Calculations with PBEsol in the unnamed code gave the maximum gap near the Fermi level, maximum atomic spin moment and change in volume per atom of 9 point defects in crystals that contain indium. These values are collected in the table.

| crystal | crystal structure | defect | max. gap near the Fermi level (eV) | max. spin moment of an atom (μB) | change in volume (%) |
|---|---|---|---|---|---|
| In2O3 | R-3c | Cu-doped, cell of 30 atoms | 0.6 | 0.90 | -2.1 |
| Al2InN3 | Cm | C-doped, cell of 36 atoms | 0.9 | 0.29 | 0.7 |
| Sc2GaInN4 | P2_1/m | Cd-doped, cell of 32 atoms | 1.0 | 0.14 | 2.0 |
| ScInN2 | R-3m | 7.69% Ti, +1.6% biaxial strain in the (0001) plane | 1.4 | 0.43 | -0.4 |
| GaInO3 | C2/m | 25% Zn | 1.5 | 0.19 | 1.1 |
| ZnAlInO4 | Imma | Cd-doped, cell of 28 atoms | 1.7 | 0.13 | 0.1 |
| ScGaIn2O6 | R3 | Cd-doped, cell of 40 atoms | 2.0 | 0.11 | 2.4 |
| YScAlInO6 | R3 | Zn-doped, cell of 40 atoms | 3.1 | 0.13 | 1.5 |
| TaInO4 | P2/c | 25% Zn | 3.7 | 0.10 | -1.5 |

In maximum gap near the Fermi level, TaInO4 with 25% Zn leads the table with 3.7 eV. Cu-doped In2O3 comes last with 0.6 eV. Where the maximum gap near the Fermi level is larger, the maximum atomic spin moment is mostly smaller. ScInN2 with 7.69% Ti and C-doped Al2InN3 break the tendency. With 1.4 eV, the maximum gap near the Fermi level of ScInN2 with 7.69% Ti is larger than the 0.9 eV of C-doped Al2InN3. Its maximum atomic spin moment, 0.43 μB, is larger than the 0.29 μB of C-doped Al2InN3. 6 crystals in the table contain oxygen. Their mean maximum gap near the Fermi level is 2.1 eV. The others average 1.1 eV.